# Calculated elastic constant C33 and Debye temperature of crystals of four elements

The table lists the elastic constant C33 and Debye temperature of 9 crystals of four elements. All values were calculated with PBEsol in the unnamed plane-wave code. The results do not establish that all of these crystals can be made. Several may exist only on paper.

```
crystal               C33 (GPa)  elastic Debye temperature (K)
Hg6Te3Se2S (P3m1)         76.98                          137.5
Cd2SiGeAs4 (I-4)          82.97                          274.4
Mn2FeC6N6 (P-31m)        133.12                          489.6
Al5Ni2PtRu2 (P4/mmm)     318.64                          464.5
TiAl2W3C2 (P3m1)         345.44                          465.7
Sr2TiNbO6 (P4/mmm)       361.35                          621.6
ZrTiVN3 (P3m1)           481.24                          795.3
TaReMoP3 (P-6)           496.77                          486.8
TaNbVC3 (I4mm)           648.15                          716.7
```

The table shows a tendency. A higher elastic constant C33 usually comes with a higher Debye temperature. Compare TiAl2W3C2 with Mn2FeC6N6. TiAl2W3C2 has the higher elastic constant C33 of the two, 345.44 GPa against 133.12 GPa. Its Debye temperature is still lower, 465.7 K against 489.6 K. This pair is an exception. Sorted by elastic constant C33, the table starts with Hg6Te3Se2S at 76.98 GPa. It ends with TaNbVC3 at 648.15 GPa.